For 16 crystals that contain gallium, the formation energy and mean nearest-neighbour distance were calculated with PBEsol using VASP 6.6.1. The results are tabulated below. No calculation was needed for the mean atomic mass, which followed from the formula.

```
crystal	formation energy (eV/atom)	mean atomic mass (u)	mean nearest-neighbour distance (Å)
LaGaPt (P-62m)	-1.02	134.57	2.824
Ga3Te2S (P-3m1)	-0.25	82.74	2.763
CaGa2CdPd (P4/nmm)	-0.54	79.67	2.678
AlGa2Sb3 (P3m1)	-0.11	88.62	2.652
GaCuHg2Te4 (I-4)	-0.19	130.61	2.625
Zn2GaNiSb2 (P-4m2)	-0.03	83.78	2.584
ScAlGaInSe6 (R3)	-0.81	73.03	2.572
Ga3In3Sb2As4 (Cm)	-0.16	91.40	2.533
Al2Ga2SbAs3 (P-4m2)	-0.27	67.49	2.493
GaAgHg2Se3S (Cm)	-0.31	105.97	2.438
GaInP2 (P-4m2)	-0.28	61.62	2.417
GaInP2 (Pm)	-0.28	61.62	2.410
Ga3InS6 (P1)	-0.65	51.63	2.275
Y3Ga3In2N8 (Cm)	-0.66	51.10	2.191
Sc3GaN4 (P4/mmm)	-1.57	32.58	2.170
MgZnAlGa3O8 (R3m)	-2.28	32.42	1.951
```

The mean nearest-neighbour distance mostly rose with the mean atomic mass across the table. GaAgHg2Se3S (mean atomic mass 105.97 u, mean nearest-neighbour distance 2.438 Å) and CaGa2CdPd (mean atomic mass 79.67 u, mean nearest-neighbour distance 2.678 Å) did not fit: the crystal with the higher mean atomic mass had the smaller mean nearest-neighbour distance. Of all entries, LaGaPt gave the largest mean nearest-neighbour distance (2.824 Å) and MgZnAlGa3O8 the smallest (1.951 Å).